## Vanadium-doped crystals, calculated change in volume per atom, maximum gap near the Fermi level and distance to the site's neighbours

The change in volume per atom, maximum gap near the Fermi level and distance to the site's neighbours given here for 8 vanadium-doped crystals were calculated, with PBE+D3(BJ) as the method and VASP 6.6.1 as the code.

```
crystal   crystal structure                                                               defect  change in volume (%)  max. gap near the Fermi level (eV)  mean distance to neighbours (Å)
Mo2TeSe3               P3m1                                            V-doped, cell of 24 atoms                -0.643                                 0.4                             2.57
HfS3                 P2_1/m   V-doped, +1.5% biaxial strain in the (001) plane, cell of 32 atoms                -0.548                                 0.7                             2.51
WMoSe4                P-6m2  V-doped, +2.4% biaxial strain in the (0001) plane, cell of 24 atoms                -1.050                                 0.7                             2.49
WSe2               P6_3/mmc  V-doped, −4.5% biaxial strain in the (0001) plane, cell of 24 atoms                -0.707                                 0.6                             2.46
WS2                P6_3/mmc  V-doped, +2.4% biaxial strain in the (0001) plane, cell of 24 atoms                -1.115                                 0.5                             2.37
WSeS                  P-6m2                                            V-doped, cell of 24 atoms                -0.991                                 0.7                             2.37
Mo2SeS3                 R3m                                            V-doped, cell of 24 atoms                -1.630                                 0.5                             2.35
WMoS4                 P-6m2    V-doped, −1% biaxial strain in the (0001) plane, cell of 24 atoms                -1.538                                 0.7                             2.34
```

As a rule, the change in volume per atom tends to be larger where the distance to the site's neighbours is larger. An example that does not fit is V-doped Mo2TeSe3, whose distance to the site's neighbours (2.57 Å) is larger than that of V-doped HfS3 (2.51 Å), although its change in volume per atom (-0.643 %) is smaller than that of V-doped HfS3 (-0.548 %).